The table below lists the net spin moment per atom and mean nearest-neighbour distance of 8 films with (111) faces, calculated with PBE in GPAW 26.7.0.

```
crystal	crystal structure	film	net moment per atom (μB)	mean nearest-neighbour distance (Å)
La2CeSn9(111)	–	8 Å, La at the surface	0.1	3.3037
CeY2Sn9(111)	–	8 Å, Y at the surface	0.1	3.2532
Ni3Au2(111)	–	10 Å, Au at the surface	0.4	2.4751
AlFeCu6(111)	–	8 Å, Fe at the surface	0.4	2.5723
Ni(111)	fcc	16.3 Å	0.7	2.4762
Co2Ag(111)	–	7 Å, Co at the surface	1.2	2.7143
Co(111)	fcc	14.2 Å	1.7	2.4615
Fe(111)	bcc	7.3 Å	2.5	2.3962
```

There is a broad tendency for a larger net spin moment per atom to go with a smaller mean nearest-neighbour distance. For Co2Ag(111) and Ni3Au2(111) the pattern is reversed: Co2Ag(111) has the larger net spin moment per atom (1.2 μB vs 0.4 μB) but the larger mean nearest-neighbour distance (2.7143 Å vs 2.4751 Å).